Calculated elastic constant C12 and Young's modulus for crystals of space group F-43m

Below are elastic constant C12 and Young's modulus for 15 crystals of space group F-43m. The values come from MACE-MPA-0 calculations run in MACE 0.3.16. Not all of these crystals need be possible to make, and such calculations do not settle it. Some exist only on paper.

| crystal | C12 (GPa) | Young's modulus (GPa) |
|---|---|---|
| ZnAl5O8 | 164.9 | 257.3 |
| TiTaIr4 | 224.2 | 252.7 |
| NbCo4W | 185.6 | 229.6 |
| TaCo4Mo | 170.7 | 200.3 |
| TiNi4SiO8 | 120.5 | 197.4 |
| TiNbCo4 | 165.1 | 181.1 |
| MnAlNiSi | 118.2 | 162.8 |
| TaRhWMo | 272.9 | 155.1 |
| Cr4AlAuS8 | 73.0 | 87.2 |
| LiLu4AlS8 | 42.6 | 70.0 |
| Cr4AlCuTe8 | 43.3 | 58.6 |
| BaSO4 | 42.5 | 45.0 |
| SiPb6O8 | 24.5 | 43.4 |
| LiGaAgPt | 96.9 | 37.1 |
| MgAu4Sn | 82.1 | 24.3 |

257.3 GPa for ZnAl5O8 is the highest Young's modulus listed. The lowest is 24.3 GPa, for MgAu4Sn. Elastic constant C12 and Young's modulus tend to rise together. A higher elastic constant C12 usually comes with a higher Young's modulus.

TaRhWMo and ZnAl5O8 go against this. TaRhWMo has the higher elastic constant C12 (272.9 GPa against 164.9 GPa), yet its Young's modulus is lower: 155.1 GPa against 257.3 GPa. Of the crystals listed, 3 contain titanium. For them the Young's modulus averages 210.4 GPa. The remaining crystals average 114.2 GPa.